For 9 crystals that contain aluminium we calculated the elastic constant C33, elastic constant C12 and density with MACE-MPA-0 in MACE 0.3.16, and the results are gathered in the table below.

```
crystal     structure  C33 (GPa)  C12 (GPa)  density (g/cm³)
TiAl2Rh        P4/mmm      189.2      119.0              5.7
Ti6ZnAlC2      P4/mmm      258.7       80.2              4.7
YSc2Al2As5        R3m      142.6       50.2              4.9
AlGa3Au4O8      P-3m1      376.7       88.5              9.7
AlCo2Rh          R-3m      363.9      110.7              8.2
RbAlCuN2        P-4m2       80.8       29.9              4.0
AlNi2Sb          P4mm      207.5       97.5              7.4
Ti3Al2Cu2        I4mm      192.8       87.7              5.2
Al2Os6C        P4/mmm      315.6      204.7             16.3
```

The highest density in the table belongs to Al2Os6C (16.3 g/cm³), and the lowest to RbAlCuN2 (4.0 g/cm³). As a rule of thumb for this table, a higher density goes along with a higher elastic constant C12, though not in every case. One exception to this is AlGa3Au4O8, which has a higher density than TiAl2Rh (9.7 g/cm³ against 5.7 g/cm³), yet its elastic constant C12 of 88.5 GPa is lower than the 119.0 GPa of TiAl2Rh.